### Table of densities of states near the Fermi level for crystals of space group Cm

This table gives the densities of states near the Fermi level of 11 crystals of space group Cm as calculated with r2SCAN in VASP 6.6.1. The structures used here had been relaxed beforehand with a different method, PBEsol. The column of mean atomic mass comes from the formula, not from the calculations.

```
crystal      mean atomic mass (u)  DOS within 0.2 eV of the Fermi level (states/eV per atom)
Al4Ru3                      58.73                                                      0.525
AlSb                        74.37                                                      0.444
LaScTi2O6                   37.56                                                      0.356
In2B3Sb3As2                 77.72                                                      0.323
NbW2CN2                     83.44                                                      0.289
Bi2Sb2P3I3                 113.51                                                      0.287
IrTeS                      117.29                                                      0.239
SiC                         20.05                                                      0.135
Si5C3                       22.06                                                      0.113
AlInB2Sb4                   81.31                                                      0.086
Si2GeSnC2                   45.26                                                      0.086
```

The 3 crystals that contain silicon have a mean density of states near the Fermi level of 0.111 states/eV per atom, the others one of 0.319 states/eV per atom. The mean atomic mass and the density of states near the Fermi level show no clear relation in this table. Not all of the crystals here are known to be makeable. Some exist only on paper, and the calculations do not settle the question.